## Crystals that contain gallium: calculated minimum direct gaps

For 10 crystals that contain gallium, the minimum direct gaps were determined by calculation. The method was LDA and the code was GPAW with local orbitals. The geometries used here were obtained from earlier relaxations with r2SCAN. The mean atomic mass listed in the table is obtained from the composition alone and not from the calculations.

```
crystal,structure,minimum direct gap (eV),mean atomic mass (u)
AlGa3SbAs3,Pmm2,0.2,73
Ga2Se3,Imm2,0.5,75
GaInP2,R3m,0.5,62
AlGa3SbP3,Pmm2,0.7,56
GaAlAs2,I-42d,1.0,62
Sc5GaN6,P-6m2,1.5,32
GaAlP2,I-42d,1.5,40
Sc3Al2GaN6,Amm2,1.7,29
GaAlN2,I-42d,3.0,31
AlGa2B3N6,Cm,3.8,24
```

The minimum direct gap is largest for AlGa2B3N6, at 3.8 eV, and smallest for AlGa3SbAs3, at 0.2 eV. The minimum direct gap and the mean atomic mass broadly move in opposite directions: where the former is larger, the latter is usually lower. Comparing Ga2Se3 with AlGa3SbAs3 illustrates a departure from the trend. With a minimum direct gap of 0.5 eV against 0.2 eV, Ga2Se3 might be expected to follow the pattern, yet its mean atomic mass of 75 u is higher than the 73 u found for AlGa3SbAs3. Among the 4 crystals that contain nitrogen, the mean minimum direct gap is 2.5 eV. The remaining crystals have a mean of 0.7 eV. The minimum direct gap declines consistently through GaAlN2 3.0 eV, GaAlP2 1.5 eV, GaAlAs2 1.0 eV, a sequence in which only one element changes, down a single group.